**Minimum direct gap and mean nearest-neighbour distance for crystals of space group F-43m**

Below are the minimum direct gap and mean nearest-neighbour distance of 15 crystals of space group F-43m, each obtained from a PBEsol calculation in GPAW. Calculations of this kind say nothing about synthesis. Some of the crystals listed exist only on paper.

| crystal | minimum direct gap (eV) | mean nearest-neighbour distance (Å) |
|---|---|---|
| BaSrZrSnO6 | 4.24 | 2.2257 |
| MgZnCo4O8 | 0.63 | 1.9129 |
| BaSrHfSnO6 | 4.05 | 2.2235 |
| NaHfTiBiO6 | 1.29 | 2.1162 |
| Li2CuSb | 0.99 | 2.7124 |
| SrSeO4 | 3.01 | 1.8934 |
| MgZnRh4O8 | 0.75 | 2.0160 |
| BaNaCeNbO6 | 2.21 | 2.2035 |
| BaSrZrGeO6 | 4.15 | 2.1175 |
| MgZnIr4O8 | 0.67 | 2.0464 |
| SrHfMoO6 | 1.36 | 2.0211 |
| KBaNbPbO6 | 1.56 | 2.1829 |
| HfSiO4 | 4.90 | 1.6851 |
| CaTiSnPbO6 | 3.14 | 2.1210 |
| NaHfNbPbO6 | 2.60 | 2.1583 |

Across these crystals, the minimum direct gap does not follow the mean nearest-neighbour distance in any clear way. The largest minimum direct gap belongs to HfSiO4, at 4.90 eV. The smallest minimum direct gap belongs to MgZnCo4O8, at 0.63 eV. Averaged over the 3 crystals that contain magnesium, the minimum direct gap is 0.68 eV. Averaged over the others, it is 2.79 eV. Along MgZnCo4O8 0.63 eV, MgZnRh4O8 0.75 eV, MgZnIr4O8 0.67 eV, one element moves down its group, and the minimum direct gap goes up at some steps and down at others.